### Table of mean nearest-neighbour distance, density and band gap for crystals that contain hydrogen

For 6 crystals that contain hydrogen, we calculated the mean nearest-neighbour distance, density and band gap with vdW-DF, using SIESTA. The results are collected in the table below. The mean atomic mass listed alongside is simply derived from each formula.

```
crystal,mean atomic mass (u),mean nearest-neighbour distance (Å),density (g/cm³),band gap (eV)
KPH2SO3 (Cm),19.0,1.512,2.1,4.488
MgH2 (fluorite),8.8,2.074,1.6,0.000
MgH2 (Pbcn),8.8,1.933,1.4,4.142
MgH2 (rutile),8.8,1.966,1.4,4.171
MgH2 (Pnma),8.8,1.998,1.7,2.454
LiMgH2 (P4/mmm),8.3,2.071,1.1,0.000
```

The mean nearest-neighbour distance and the band gap largely run against each other here: a larger mean nearest-neighbour distance usually comes with a smaller band gap. MgH2 (rutile) and MgH2 (Pbcn) run against this pattern. MgH2 (rutile) has the larger mean nearest-neighbour distance (1.966 Å vs. 1.933 Å), and still its band gap, 4.171 eV, is larger than the 4.142 eV found for MgH2 (Pbcn). Looking at the mean nearest-neighbour distance, the largest value belongs to MgH2 (fluorite) (2.074 Å) and the smallest to KPH2SO3 (1.512 Å).